# Crystals that contain chlorine: mean nearest-neighbour distance, Young's modulus and formation energy

The mean nearest-neighbour distance, Young's modulus and formation energy given here for 10 crystals that contain chlorine were obtained by calculation, using SevenNet-l3i5 as implemented in SevenNet. The mean atomic mass depends only on the formula and is listed for reference, not as a calculated result.

```
crystal   structure  mean nearest-neighbour distance (Å)  Young's modulus (GPa)  mean atomic mass (u)  formation energy (eV/atom)
Y4SbClO4       C2/m                               2.4230                  65.00                  57.7                      -2.901
Sr2SbCl      P4/mmm                               3.0378                  28.49                  83.1                      -1.599
Y4PClO4        C2/m                               2.3814                  68.08                  48.6                      -2.945
Cs6IClO2      P-6m2                               3.0892                   9.29                  99.2                      -1.335
Rb2WCl6       Fm-3m                               2.6728                   9.96                  63.1                      -1.431
Ag2ClF       P4/mmm                               2.5774                  11.99                  67.5                      -0.698
BaCNClO      P2_1/m                               1.9296                  35.39                  43.0                      -1.620
Y4AsClO4       C2/m                               2.3833                  76.82                  53.0                      -2.949
Rb6Br5Cl       C2/m                               3.5781                  17.34                  79.0                      -1.811
KTlCl2        P-3m1                               3.2271                  18.87                  78.6                      -1.517
```

Of all crystals in the table, Y4AsClO4 has the highest Young's modulus (76.82 GPa) and Cs6IClO2 the lowest (9.29 GPa). Crystals with a higher Young's modulus mostly have a lower formation energy, though not in every case. Compare Sr2SbCl with Rb6Br5Cl. Although Sr2SbCl has the higher Young's modulus (28.49 GPa, against 17.34 GPa for Rb6Br5Cl), its formation energy of -1.599 eV/atom is higher than the -1.811 eV/atom of Rb6Br5Cl. For the 3 crystals in the table that contain yttrium, the Young's modulus averages 69.97 GPa, while the remaining crystals average 18.76 GPa. Not every crystal here is known to be makeable. Calculations like these cannot settle that, and some of the crystals exist only on paper.